### Calculated mean nearest-neighbour distance and formation energy for crystals that contain selenium

7 crystals that contain selenium were calculated with SevenNet-0+D3(BJ) in SevenNet. The table gives their mean nearest-neighbour distance and formation energy. Unlike the other columns, mean atomic mass follows directly from the formula.

| crystal | structure | mean nearest-neighbour distance (Å) | formation energy (eV/atom) | mean atomic mass (u) |
|---|---|---|---|---|
| CdHg5SeS5 | Pm | 2.56 | −0.267 | 112.89 |
| Sb2Se3 | Pnnm | 2.71 | −0.288 | 96.09 |
| SnSe2 | CdI2 type | 2.74 | −0.421 | 92.22 |
| SbSeI | Pnma | 2.82 | −0.500 | 109.21 |
| MgMnSe2 | P-4m2 | 2.54 | −0.815 | 59.30 |
| W2SeS3 | Pmc2_1 | 2.42 | −0.917 | 90.47 |
| Mg4TeSeS2 | P3m1 | 2.50 | −1.228 | 45.99 |

The formation energy and the mean atomic mass tend to increase together across the table. Compare Sb2Se3 with SbSeI: formation energy −0.288 eV/atom and −0.500 eV/atom, mean atomic mass 96.09 u and 109.21 u. Here the higher formation energy comes with the lower mean atomic mass.